I ran SCAN calculations in VASP for 10 films with (001) faces that contain oxygen, and the table below gives the minimum direct gap, electron affinity and ionisation energy that came out of them. The geometries come from an earlier relaxation with PBEsol, not from these calculations.

| crystal | crystal structure | film | minimum direct gap (eV) | electron affinity (eV) | ionisation energy (eV) |
|---|---|---|---|---|---|
| GeO2(001) | Pbcn | 9.6 Å | 2.92 | 5.106 | 8.0 |
| ZrGeO4(001) | I4_1/a | 10.5 Å | 4.45 | 3.507 | 7.9 |
| LuVO4(001) | I4_1/a | 11.0 Å | 2.85 | 4.910 | 7.8 |
| SnO2(001) | – | 8 Å, O at the surface | 1.07 | 6.542 | 7.6 |
| TaAlO4(001) | – | 10 Å, O at the surface | 3.41 | 3.726 | 7.1 |
| Ti3SeO5(001) | – | 14 Å, Se at the surface | 2.17 | 5.062 | 7.0 |
| TiO2(001) | Pnma | 18.0 Å | 3.12 | 3.870 | 6.9 |
| ZrO2(001) | I4_1/amd | 5.3 Å | 4.26 | 2.044 | 6.2 |
| Zr3Se2O4(001) | – | 8 Å, Se at the surface | 1.18 | 5.049 | 6.2 |
| MgO(001) | rock salt | 6.3 Å | 4.07 | 1.423 | 5.5 |

The electron affinity and the minimum direct gap broadly run against each other here, so that a larger electron affinity usually comes with a smaller minimum direct gap. An example that does not follow the pattern is GeO2(001), whose electron affinity of 5.106 eV exceeds the 5.049 eV of Zr3Se2O4(001), while the minimum direct gap of GeO2(001) (2.92 eV) is larger than that of Zr3Se2O4(001) (1.18 eV). ZrGeO4(001) comes out with the largest minimum direct gap in the table (4.45 eV), and SnO2(001) with the smallest minimum direct gap (1.07 eV).